## Minimum direct gap, density and mean nearest-neighbour distance of crystals of space group R3m that contain oxygen

The minimum direct gap, density and mean nearest-neighbour distance of 7 crystals of space group R3m that contain oxygen were calculated with AM05 in VASP 6.6.1, and the results are collected in the following table.

| crystal | minimum direct gap (eV) | density (g/cm³) | mean nearest-neighbour distance (Å) |
|---|---|---|---|
| ZrHfGe2O6 | 3.65 | 6.0 | 1.99 |
| ZrHfSn2O6 | 2.74 | 7.0 | 2.06 |
| BaTiO3 | 2.78 | 6.0 | 2.05 |
| ZrTiPb2O6 | 2.76 | 8.0 | 2.05 |
| Zn3GaInO6 | 1.09 | 6.1 | 1.98 |
| MgZn4O5 | 0.99 | 5.1 | 1.98 |
| ZrHfPb2O6 | 3.08 | 9.0 | 2.11 |

There is a general tendency for the density to be higher in crystals whose mean nearest-neighbour distance is larger, even if not every pair follows it. A case that runs against it is ZrHfGe2O6, whose mean nearest-neighbour distance of 1.99 Å exceeds the 1.98 Å of Zn3GaInO6, while its density of 6.0 g/cm³ is lower than the value for Zn3GaInO6, 6.1 g/cm³. Along ZrHfGe2O6 1.99 Å, ZrHfSn2O6 2.06 Å, ZrHfPb2O6 2.11 Å, where only one element is exchanged for its heavier neighbour in the same group, the mean nearest-neighbour distance goes up each time.